### Formation energy and mean nearest-neighbour distance of crystals that contain cobalt

For this report, 7 crystals that contain cobalt were studied. Their formation energy and mean nearest-neighbour distance, as calculated with r2SCAN+rVV10 in VASP, are shown in the table.

```
crystal	structure	formation energy (eV/atom)	mean nearest-neighbour distance (Å)
CoCu	WC type	0.11	2.467
FeCo	CsCl type	-0.23	2.449
Co2NiPtGe4	Pm	-0.26	2.360
TiCo	CsCl type	-0.43	2.582
AlCo	CsCl type	-0.57	2.439
TiCo2MoSi2	Pmn2_1	-0.65	2.350
HfCo2Si2	I4/mmm	-0.73	2.342
```

- There is a general tendency for the formation energy and the mean nearest-neighbour distance to rise together, so a higher formation energy usually comes with a larger mean nearest-neighbour distance.
- An exception is FeCo: its formation energy is higher than that of TiCo (−0.23 eV/atom against −0.43 eV/atom), yet its mean nearest-neighbour distance is smaller (2.449 Å against 2.582 Å).
- The largest mean nearest-neighbour distance is found for TiCo and the smallest for HfCo2Si2, with values of 2.582 Å and 2.342 Å.